### Crystals with the rock-salt structure: band gap, density of states near the Fermi level and volume per atom

For 13 crystals with the rock-salt structure we list here the band gap, density of states near the Fermi level and volume per atom, which were obtained from calculations with SCAN, carried out in GPAW 26.7.0.

| crystal | band gap (eV) | DOS within 0.2 eV of the Fermi level (states/eV per atom) | volume per atom (Å³) |
|---|---|---|---|
| VCl | 0.0 | 0.80 | 18.645 |
| VN | 0.0 | 0.80 | 8.664 |
| InAs | 0.0 | 0.54 | 22.702 |
| AgF | 0.0 | 0.53 | 14.841 |
| ScS | 0.0 | 0.51 | 17.656 |
| YSe | 0.0 | 0.49 | 23.785 |
| TiN | 0.0 | 0.40 | 9.491 |
| NbC | 0.0 | 0.35 | 11.153 |
| SnAs | 0.0 | 0.32 | 23.659 |
| SnP | 0.0 | 0.32 | 21.413 |
| YBi | 0.0 | 0.14 | 30.933 |
| ZrC | 0.0 | 0.13 | 12.969 |
| SiC | 0.0 | 0.11 | 8.197 |

Of the crystals listed, YBi has the largest volume per atom, 30.933 Å³, and SiC the smallest, at 8.197 Å³. As far as this set of crystals is concerned, the volume per atom gives no clear indication of the density of states near the Fermi level. The 3 crystals that contain carbon have a mean volume per atom of 10.773 Å³, whereas the others average 19.179 Å³.